The table below gives the mean nearest-neighbour distance and surface energy of 11 films with (100) faces that contain copper, all calculated with PET-OMat-S in UPET 0.3.1.

| crystal | crystal structure | film | mean nearest-neighbour distance (Å) | surface energy (J/m²) |
|---|---|---|---|---|
| Cu2Sb(100) | P4/nmm | 10.1 Å | 2.563 | 0.87 |
| Al4CuRu(100) | I422 | 9.0 Å | 2.520 | 1.56 |
| AlCuAg(100) | C2/m | 6.6 Å | 2.745 | 1.10 |
| NiCu(100) | C2/m | 4.0 Å | 2.442 | 1.75 |
| Cu2Pd5(100) | C2/m | 16.4 Å | 2.637 | 1.52 |
| NiCu2(100) | Immm | 3.7 Å | 2.426 | 1.98 |
| Cu3SbTe4(100) | I-42m | 15.1 Å | 2.585 | 0.42 |
| ZrCuSi2(100) | P4/nmm | 7.3 Å | 2.477 | 1.79 |
| Ni3Cu(100) | I4/mmm | 5.3 Å | 2.461 | 2.25 |
| TiCu2Mo(100) | Pmn2_1 | 8.8 Å | 2.504 | 1.69 |
| SrCu2Sb2(100) | P4/nmm | 9.0 Å | 2.739 | 0.52 |

Broadly, the larger the mean nearest-neighbour distance, the lower the surface energy, though the rule is not strict. The trend breaks down for AlCuAg(100) and Cu3SbTe4(100). Although AlCuAg(100) has the larger mean nearest-neighbour distance of the two (2.745 Å and 2.585 Å), its surface energy is higher than that of Cu3SbTe4(100) (1.10 J/m² and 0.42 J/m²). The mean nearest-neighbour distance ranges from 2.426 Å for NiCu2(100) up to 2.745 Å for AlCuAg(100).